### Ionisation energy, minimum direct gap and electron affinity of sheets that contain bismuth

This brief covers 6 sheets that contain bismuth. For each, it gives ionisation energy, minimum direct gap and electron affinity. The values come from PBEsol+D3 calculations run in GPAW. All crystal structures come from an earlier relaxation with PBE+D3(BJ).

\begin{tabular}{lrrrr}
\hline
crystal & form & ionisation energy (eV) & minimum direct gap (eV) & electron affinity (eV) \\
\hline
BiSbTeSe2 & parallel, Se over Se & 5.46 & 0.9 & 4.81 \\
Bi2TeSe2 & 3 layers & 5.49 & 0.6 & 4.93 \\
InBiSe3 & single layer & 5.72 & 0.6 & 5.14 \\
Bi2Se3 & single layer & 5.95 & 1.2 & 5.11 \\
BiSbI6 & single layer & 6.00 & 2.4 & 3.72 \\
BiI3 & 3 layers & 6.38 & 2.4 & 4.04 \\
\hline
\end{tabular}

The trend is positive. A higher ionisation energy usually comes with a larger minimum direct gap. InBiSe3 goes against this trend. Its ionisation energy is higher than that of BiSbTeSe2, 5.72 eV against 5.46 eV. Yet its minimum direct gap is smaller, 0.6 eV against 0.9 eV.